Band gaps across crystals of three elements

For 6 crystals of three elements the band gaps were computed with WC, using Quantum ESPRESSO, and the results are listed below. The atomic positions and cell shapes were taken from a prior LDA relaxation. The mean atomic mass column comes from the chemical formula alone, not from the calculations.

```
crystal   structure  mean atomic mass (u)  band gap (eV)
Si2GeO6        C222                    25           4.78
LiBS2          P3m1                    20           0.67
LiBO2          P3m1                    12           4.17
WMo3N4        P-3m1                    66           0.00
AgTcO4       I4_1/a                    45           1.11
NiAg5Sn2       Pmm2                   104           0.00
```

Among the crystals, 3 contain oxygen. Their average band gap is 3.35 eV, against 0.22 eV for the rest of the table. On the whole, the band gap goes down as the mean atomic mass goes up: where the mean atomic mass is higher, the band gap is usually smaller. The trend does not hold everywhere. Si2GeO6 has a higher mean atomic mass than LiBS2 (25 u vs. 20 u), and still its band gap (4.78 eV) is larger than that of LiBS2 (0.67 eV).

As is usual for WC, the band gaps here are likely smaller than what would be measured.